The table lists the density and minimum direct gap of 12 crystals of space group Pmmm, calculated with r2SCAN in the unnamed plane-wave code. The mean atomic mass column derives from the formula of each crystal, not from the calculations.

| crystal | mean atomic mass (u) | density (g/cm³) | minimum direct gap (eV) |
|---|---|---|---|
| Zr3TiO8 | 37.46 | 5.90 | 2.169 |
| BaZrHfPbO6 | 71.02 | 8.14 | 4.114 |
| Y3Sc4GaN8 | 39.27 | 5.23 | 0.559 |
| SrCaHfSnO6 | 52.09 | 6.42 | 4.467 |
| BaSrHfTiO6 | 54.73 | 6.84 | 2.913 |
| ZrHfTi2O8 | 41.12 | 5.88 | 2.298 |
| Cs2Pb2I3Br3 | 130.06 | 4.65 | 1.642 |
| ZrHfSn2O8 | 52.93 | 7.07 | 2.726 |
| ZrHfGe2O8 | 45.25 | 6.73 | 1.830 |
| Sc3GaN4 | 32.58 | 4.95 | 0.899 |
| SiGe2SnO8 | 35.00 | 6.01 | 2.475 |
| BaSrZrSnO6 | 53.09 | 6.23 | 4.435 |

In general, the density rises with the minimum direct gap, although not in every case. Counter to this tendency, the density of SrCaHfSnO6 (6.42 g/cm³) is lower than that of ZrHfSn2O8 (7.07 g/cm³), even though the minimum direct gap of SrCaHfSnO6 is larger (4.467 eV vs 2.726 eV).

The comparison of SiGe2SnO8 with ZrHfGe2O8 gives another counterexample. Although SiGe2SnO8 has the larger minimum direct gap of the two (2.475 eV against 1.830 eV), its density is lower than that of ZrHfGe2O8, at 6.01 g/cm³ against 6.73 g/cm³. BaZrHfPbO6 has the highest density in the table, at 8.14 g/cm³, and Cs2Pb2I3Br3 the lowest, at 4.65 g/cm³. Averaged over the 9 crystals that contain oxygen, the density is 6.58 g/cm³, compared with 4.94 g/cm³ for the rest.